Surface energy and work function of films with (001) faces

The table lists 8 films with (001) faces with their surface energy and work function. Every value comes from my PBEsol calculations in VASP.

| crystal | crystal structure | film | surface energy (J/m²) | work function (eV) |
|---|---|---|---|---|
| PtAs2(001) | C2/m | 5.5 Å | 0.4 | 4.6 |
| Ge3Sn4(001) | C2/m | 12.1 Å | 0.4 | 4.2 |
| YSe(001) | rock salt | 14.2 Å | 0.5 | 2.8 |
| Zr2TaC3(001) | I4/mmm | 20.6 Å | 1.7 | 3.4 |
| HfTa2C3(001) | Cmcm | 4.5 Å | 2.0 | 3.2 |
| ZrPt(001) | Cmcm | 8.5 Å | 2.1 | 4.2 |
| W3Si5Ge(001) | C2 | 6.6 Å | 2.3 | 4.4 |
| Ta2VC3(001) | Immm | 9.2 Å | 3.8 | 4.1 |

Work function and surface energy don't seem to be connected here in any obvious way. If I take only the 3 crystals that contain tantalum, the surface energy averages 2.5 J/m². The others average 1.1 J/m².